**Effective electron mass, mean nearest-neighbour distance and band gap for a set of crystals of 5 elements**

Listed below are 10 crystals of 5 elements, each with its effective electron mass, mean nearest-neighbour distance and band gap, all calculated with r2SCAN as implemented in the unnamed plane-wave code.

| crystal | structure | electron mass (mₑ) | mean nearest-neighbour distance (Å) | band gap (eV) |
|---|---|---|---|---|
| Al2InB3SbAs5 | Cm | 0.13 | 2.21 | 0.57 |
| AlGa2Cd3Sb3Te3 | Cm | 0.05 | 2.70 | 0.64 |
| Sr4Al3GaSi4H4 | P3m1 | 0.26 | 2.11 | 0.65 |
| Al2Ga2GeSb2Te | C2 | 0.16 | 2.54 | 0.98 |
| YBiSbBrO4 | I4/mmm | 0.26 | 2.33 | 1.41 |
| Ag3Te2C3SN3 | Cm | 0.40 | 1.62 | 2.27 |
| Mg2SiGeSn2O10 | Cm | 0.34 | 1.89 | 2.80 |
| KLiTaNbO6 | R3 | 1.50 | 1.99 | 3.30 |
| Ba2SrZr2SnO9 | Cmmm | 0.92 | 2.23 | 4.24 |
| Na3LiH8Cl4O4 | C2/m | 0.46 | 1.48 | 5.83 |

As a rule, though with some exceptions, the crystals with a larger band gap are also those with a larger effective electron mass. One departure concerns Na3LiH8Cl4O4 and KLiTaNbO6. With a band gap of 5.83 eV, Na3LiH8Cl4O4 exceeds KLiTaNbO6 (3.30 eV), while its effective electron mass, at 0.46 mₑ, is smaller than that of KLiTaNbO6, at 1.50 mₑ. The band gap is largest for Na3LiH8Cl4O4, at 5.83 eV, and smallest for Al2InB3SbAs5, at 0.57 eV.